Tabulated maximum zone-centre phonon frequency without LO shift and transverse speed of sound for crystals that contain chromium

Each of the 19 crystals that contain chromium in the table has been treated with PET-OMat-S in UPET 0.3.1, and the maximum zone-centre phonon frequency without LO shift and transverse speed of sound given there are the results of these calculations.

```json
[
  {"crystal": "CrCdS2 (R3m)", "max. phonon at Γ, no LO shift (cm⁻¹)": 286, "transverse speed of sound (km/s)": 1.4},
  {"crystal": "CrCoIrPb (F-43m)", "max. phonon at Γ, no LO shift (cm⁻¹)": 193, "transverse speed of sound (km/s)": 1.9},
  {"crystal": "CrFeTe2 (Imm2)", "max. phonon at Γ, no LO shift (cm⁻¹)": 210, "transverse speed of sound (km/s)": 2.0},
  {"crystal": "CrCoSb4 (P2/m)", "max. phonon at Γ, no LO shift (cm⁻¹)": 270, "transverse speed of sound (km/s)": 2.4},
  {"crystal": "CrRh10W (Cm)", "max. phonon at Γ, no LO shift (cm⁻¹)": 262, "transverse speed of sound (km/s)": 3.0},
  {"crystal": "Cr2AsP (P-6m2)", "max. phonon at Γ, no LO shift (cm⁻¹)": 299, "transverse speed of sound (km/s)": 3.0},
  {"crystal": "Ta2CrMoP4 (Pm)", "max. phonon at Γ, no LO shift (cm⁻¹)": 423, "transverse speed of sound (km/s)": 3.1},
  {"crystal": "CrRuO3 (R3c)", "max. phonon at Γ, no LO shift (cm⁻¹)": 541, "transverse speed of sound (km/s)": 3.2},
  {"crystal": "Cr4GeS8 (F-43m)", "max. phonon at Γ, no LO shift (cm⁻¹)": 485, "transverse speed of sound (km/s)": 3.5},
  {"crystal": "MnCr3AlGa (P4mm)", "max. phonon at Γ, no LO shift (cm⁻¹)": 367, "transverse speed of sound (km/s)": 3.8},
  {"crystal": "HfCrC2 (P4/mmm)", "max. phonon at Γ, no LO shift (cm⁻¹)": 705, "transverse speed of sound (km/s)": 3.8},
  {"crystal": "ZnCr4CoO8 (F-43m)", "max. phonon at Γ, no LO shift (cm⁻¹)": 647, "transverse speed of sound (km/s)": 4.0},
  {"crystal": "CrOsW2O12 (Imm2)", "max. phonon at Γ, no LO shift (cm⁻¹)": 967, "transverse speed of sound (km/s)": 4.0},
  {"crystal": "HfTi2CrN4 (Cmmm)", "max. phonon at Γ, no LO shift (cm⁻¹)": 615, "transverse speed of sound (km/s)": 4.2},
  {"crystal": "ZrCr3N4 (Cmmm)", "max. phonon at Γ, no LO shift (cm⁻¹)": 604, "transverse speed of sound (km/s)": 4.6},
  {"crystal": "V3CrO8 (C2/m)", "max. phonon at Γ, no LO shift (cm⁻¹)": 631, "transverse speed of sound (km/s)": 4.8},
  {"crystal": "Ti2CrB2 (P4/mbm)", "max. phonon at Γ, no LO shift (cm⁻¹)": 717, "transverse speed of sound (km/s)": 5.6},
  {"crystal": "CrAlB3 (Cm)", "max. phonon at Γ, no LO shift (cm⁻¹)": 807, "transverse speed of sound (km/s)": 5.9},
  {"crystal": "CrNiB8 (C2/m)", "max. phonon at Γ, no LO shift (cm⁻¹)": 895, "transverse speed of sound (km/s)": 6.0}
]
```

The table shows a general tendency for the transverse speed of sound to rise with the maximum zone-centre phonon frequency without LO shift, even if individual crystals depart from it. Counter to this trend, the maximum zone-centre phonon frequency without LO shift of HfCrC2 (705 cm⁻¹) is higher than that of ZrCr3N4 (604 cm⁻¹), and yet the transverse speed of sound of HfCrC2 (3.8 km/s) is lower than that of ZrCr3N4 (4.6 km/s).